## Computed electron affinity and ionisation energy of films that contain cadmium

Covered here: 8 films that contain cadmium, each with its electron affinity and ionisation energy as calculated by RPBE in SIESTA. Geometries come from an earlier relaxation with PBE.

\begin{tabular}{lrrrr}
\hline
crystal & crystal structure & film & electron affinity (eV) & ionisation energy (eV) \\
\hline
Ba3Cd2As4(010) & C2/m & 4.7 Å & 1.6 & 2.3 \\
CdPbTe2(11-20) & R-3m & 11.2 Å & 4.3 & 4.4 \\
Cd2HgSeS2(11-20) & P3m1 & 6.4 Å & 3.8 & 5.5 \\
Mg2Cd2TeSe3(11-20) & P3m1 & 11.0 Å & 3.7 & 5.7 \\
Mg3Cd3Te2SeS3(10-10) & P31m & 19.5 Å & 3.9 & 5.7 \\
Cd5Se4S(11-20) & R3m & 8.7 Å & 4.1 & 5.7 \\
MgCdSe2(10-10) & P6\_3mc & 3.7 Å & 3.2 & 5.7 \\
Mg2ZnCdS4(11-20) & P3m1 & 6.0 Å & 3.0 & 5.9 \\
\hline
\end{tabular}

Sorted by ionisation energy, the crystals fall in no recognizable order of electron affinity.